## Films with (100) faces: work function and maximum atomic spin moment

Given: the work function and maximum atomic spin moment of 8 films with (100) faces, as calculated with PBE in VASP 6.6.1.

\begin{tabular}{lrrrr}
\hline
crystal & crystal structure & film & work function (eV) & max. spin moment of an atom (μB) \\
\hline
GdCuAs2(100) & P4/nmm & 7.9 Å & 3.921 & 6.759 \\
FeCl2(100) & rutile & 14.8 Å & 5.823 & 3.543 \\
Mn2FeGe(100) & Ama2 & 8.3 Å & 4.571 & 2.741 \\
Fe3C(100) & – & 8 Å, Fe at the surface & 4.118 & 2.693 \\
Nb3Co8(100) & C2/m & 12.0 Å & 4.261 & 1.472 \\
VO2(100) & C2/m & 17.2 Å & 4.624 & 1.378 \\
Al4Co2Cu3(100) & – & 9 Å, Co at the surface & 4.701 & 0.574 \\
LiCoAs(100) & P4/nmm & 5.6 Å & 4.094 & 0.480 \\
\hline
\end{tabular}

Of these, GdCuAs2(100) has the largest maximum atomic spin moment (6.759 μB) and LiCoAs(100) the smallest maximum atomic spin moment (0.480 μB). Sorting by work function does not sort the crystals by maximum atomic spin moment in any clear way. Those that contain cobalt, 3 in all, average 0.842 μB in maximum atomic spin moment. The remaining crystals average 3.423 μB.